Let's start with the table. It has 6 nitrogen vacancies, and the defect formation energy, maximum shift of a host atom and outward shift of the neighbours for each come from calculations with LDA in VASP 6.6.1.

```
crystal	crystal structure	defect	defect formation energy (eV)	max. shift of a host atom (Å)	mean outward shift of neighbours (Å)
TaNb3N4	Pmm2	N vacancy (next to 4 Nb and 2 Ta), cell of 31 atoms	5.4	0.0	0.011
YSc5N6	C2/m	N vacancy (next to 5 Sc and 1 Y), cell of 35 atoms	3.7	0.1	0.080
ZrTiN2	R-3m	N vacancy, cell of 27 atoms	3.5	0.1	0.086
ScAl2Ga3N6	P3m1	N vacancy (site 6 of 6), cell of 35 atoms	5.9	0.2	-0.015
GaInN2	P3m1	N vacancy (next to 3 Ga and 1 In), cell of 35 atoms	3.1	0.4	0.016
HfSi2N4	Pm	N vacancy (site 2 of 8), cell of 27 atoms	3.8	0.5	-0.039
```

Now compare outward shift of the neighbours with defect formation energy: crystals with a larger outward shift of the neighbours mostly have a lower defect formation energy. Not every crystal fits, though. The N vacancy in TaNb3N4 has an outward shift of the neighbours of 0.011 Å against −0.039 Å for the N vacancy in HfSi2N4, but its defect formation energy, at 5.4 eV, is higher than the 3.8 eV of the N vacancy in HfSi2N4. Among these crystals, the N vacancy in ScAl2Ga3N6 has the highest defect formation energy, 5.9 eV, while the N vacancy in GaInN2 has the lowest, 3.1 eV.